# Calculated values of maximum gap near the Fermi level and change in volume per atom for point defects in crystals that contain potassium

The table below lists the maximum gap near the Fermi level and change in volume per atom of 11 point defects in crystals that contain potassium. All values were calculated with PBEsol in VASP 6.6.1.

| crystal | crystal structure | defect | max. gap near the Fermi level (eV) | change in volume (%) |
|---|---|---|---|---|
| KMgSb | P6_3mc | Te-doped, cell of 24 atoms | 0.28 | 0.89 |
| K4CdAs2 | R-3m | Ba-doped, cell of 28 atoms | 0.61 | −0.41 |
| K2Mg2SbAs | C2/c | Se-doped, cell of 24 atoms | 1.10 | 1.48 |
| KAg2PS4 | I-42m | 25% Mg | 1.18 | −0.62 |
| KNiF3 | cubic perovskite | Ba-doped, cell of 30 atoms | 1.19 | 3.13 |
| KNaTaNbO6 | Pmmm | Ti-doped, cell of 40 atoms | 1.81 | −0.56 |
| KCl | rock salt | Cu-doped, cell of 32 atoms | 2.18 | −1.77 |
| K2CdSe2O6 | R-3m | 12.5% Sr | 2.30 | 0.74 |
| RbKH2 | P4/mmm | 25% O | 3.40 | −4.85 |
| KAlSiO4 | P6_3 | 4.17% N | 3.54 | 0.74 |
| KB3H3 | Fm-3m | Cs-doped, cell of 56 atoms | 4.69 | 3.91 |

The maximum gap near the Fermi level and the change in volume per atom show no clear relation in this table.